Results for crystals that contain niobium: maximum zone-centre phonon frequency without LO shift and transverse speed of sound

The table lists maximum zone-centre phonon frequency without LO shift and transverse speed of sound for 16 crystals that contain niobium, calculated with PBE in VASP 6.6.1. Unlike the other columns, the mean atomic mass comes from the formula and was not calculated.

| crystal | max. phonon at Γ, no LO shift (cm⁻¹) | transverse speed of sound (km/s) | mean atomic mass (u) |
|---|---|---|---|
| Ba2LuNbO6 (Fm-3m) | 769.44 | 3.519 | 63.85 |
| SrNbAsO6 (P312) | 709.79 | 3.046 | 39.05 |
| Nb2CO (P3m1) | 655.04 | 2.606 | 53.46 |
| NbInPb2O6 (Amm2) | 724.32 | 1.729 | 71.81 |
| K2NbBiO6 (Fm-3m) | 761.99 | 4.042 | 47.61 |
| Nb2WMo2 (I4/mmm) | 260.53 | 2.907 | 112.31 |
| Ba2ZrNbO6 (Fm-3m) | 719.96 | 3.696 | 55.48 |
| BaNbAsO6 (P312) | 708.47 | 2.780 | 44.57 |
| Ta2NbCN2 (Amm2) | 746.10 | 3.783 | 82.47 |
| NbAlRu2 (P4/mmm) | 360.49 | 3.494 | 80.51 |
| Li2NbVO6 (R-3) | 838.81 | 4.888 | 25.37 |
| NbZn2 (cubic Laves) | 322.32 | 3.232 | 74.56 |
| NbRh3 (Cu3Au type) | 210.68 | 3.630 | 100.41 |
| NbTe4 (P4/mcc) | 217.25 | 1.756 | 120.66 |
| HfNbC2 (P-6m2) | 669.76 | 3.788 | 73.85 |
| TaNbP2 (P-6m2) | 392.31 | 3.715 | 83.95 |

The maximum zone-centre phonon frequency without LO shift and the mean atomic mass tend to move in opposite directions: a higher maximum zone-centre phonon frequency without LO shift usually comes with a lower mean atomic mass. An exception appears with Ta2NbCN2 (maximum zone-centre phonon frequency without LO shift 746.10 cm⁻¹, mean atomic mass 82.47 u) and Nb2CO (maximum zone-centre phonon frequency without LO shift 655.04 cm⁻¹, mean atomic mass 53.46 u): the crystal with the higher maximum zone-centre phonon frequency without LO shift, Ta2NbCN2, has the higher mean atomic mass.

No crystal here exceeds the maximum zone-centre phonon frequency without LO shift of Li2NbVO6, which is 838.81 cm⁻¹, and none falls below that of NbRh3, which is 210.68 cm⁻¹. For the 8 crystals that contain oxygen, the mean maximum zone-centre phonon frequency without LO shift is 735.98 cm⁻¹. For all other crystals it is 397.43 cm⁻¹.